Maximum zone-centre phonon frequency without LO shift and mean nearest-neighbour distance calculated for crystals that contain tin

Using UPET, the maximum zone-centre phonon frequency without LO shift and mean nearest-neighbour distance were calculated at the PET-OMat-S level for 10 crystals that contain tin, and the values are summarised in the following table.

```
crystal,"max. phonon at Γ, no LO shift (cm⁻¹)",mean nearest-neighbour distance (Å)
NiCuSn8 (C222),173.86,2.75
ScPt2Sn (Heusler),191.51,2.87
CsRbSn2Cl6 (P4/mmm),224.08,3.03
Cu3PtSn4 (P2/m),234.88,2.65
Sn3P2S3 (P-62m),264.13,2.62
K4SnP2 (R-3m),265.89,3.03
Cd4SnTe2S3 (I4mm),283.07,2.69
Si3Ge5Sn3C (P3m1),519.90,2.40
ZrHfSn2O8 (P422),703.68,2.05
GeSnC14 (P-42m),1163.46,1.68
```

Crystals with a higher maximum zone-centre phonon frequency without LO shift generally have a smaller mean nearest-neighbour distance. The comparison of K4SnP2 with NiCuSn8 runs counter to this trend. Although K4SnP2 has the higher maximum zone-centre phonon frequency without LO shift of the two (265.89 cm⁻¹ against 173.86 cm⁻¹), its mean nearest-neighbour distance is larger (3.03 Å against 2.75 Å).